Crystals that contain molybdenum: minimum direct gap and volume per atom

We calculated minimum direct gap and volume per atom for 12 crystals that contain molybdenum. The method was r2SCAN+D3(BJ). The program was VASP. The results are listed below. The mean atomic mass is derived from the formula, not from the calculations. The data do not establish that all of these crystals can be made. A number of them have only been calculated.

\begin{tabular}{lrrr}
\hline
crystal & minimum direct gap (eV) & mean atomic mass (u) & volume per atom (Å³) \\
\hline
WMoTe4 (Cm) & 1.14 & 132 & 25.64 \\
WMoSe4 (Pmma) & 1.34 & 99 & 20.51 \\
MoSe2 (R3m) & 1.56 & 85 & 20.45 \\
WMo3Se7S (Cm) & 1.49 & 88 & 20.17 \\
W2Mo2Se7S (P3m1) & 1.26 & 95 & 20.16 \\
WMoSe3S (Cm) & 1.48 & 91 & 19.91 \\
Mo2Se3S (P2/m) & 1.38 & 77 & 19.82 \\
Mo2TeS3 (P3m1) & 0.91 & 69 & 19.49 \\
W2Mo2Se3S5 (Cm) & 1.66 & 80 & 18.92 \\
Mo2SeS3 (C2/m) & 1.62 & 61 & 18.55 \\
Mo2SeS3 (P-3m1) & 1.02 & 61 & 18.48 \\
MoH3F3 (R3m) & 3.47 & 22 & 8.23 \\
\hline
\end{tabular}

Where the volume per atom is larger, the mean atomic mass is usually higher too. MoSe2 and W2Mo2Se7S are one exception to this. The volume per atom of MoSe2 is larger (20.45 Å³ against 20.16 Å³). Its mean atomic mass is lower (85 u against 95 u). The volume per atom ranges from 8.23 Å³ for MoH3F3 to 25.64 Å³ for WMoTe4.